**Calculated bulk modulus, transverse speed of sound and density for crystals that contain phosphorus**

The table lists bulk modulus, transverse speed of sound and density for 8 crystals that contain phosphorus. All values were calculated at the MACE-MPA-0 level with MACE 0.3.16.

| crystal | structure | bulk modulus (GPa) | transverse speed of sound (km/s) | density (g/cm³) |
|---|---|---|---|---|
| Li4Mg4As3P | P-43m | 56 | 3.592 | 2.698 |
| LiCdPO4 | I-4 | 55 | 2.446 | 3.680 |
| In3SbAsP | P3m1 | 49 | 1.911 | 5.167 |
| WPO5 | P4/nmm | 108 | 3.014 | 5.770 |
| Zr5P3C2 | R-3m | 163 | 4.235 | 5.960 |
| FeMoP2 | P-3m1 | 219 | 3.834 | 6.917 |
| HfVP2 | Imm2 | 151 | 3.404 | 7.757 |
| Ta2WMoP4 | Pmm2 | 219 | 3.458 | 10.768 |

The density tends to follow the bulk modulus. Higher values of one mostly come with higher values of the other. Li4Mg4As3P breaks the pattern when set beside In3SbAsP. Its bulk modulus is higher (56 GPa against 49 GPa). Its density, however, is lower (2.698 g/cm³ against 5.167 g/cm³).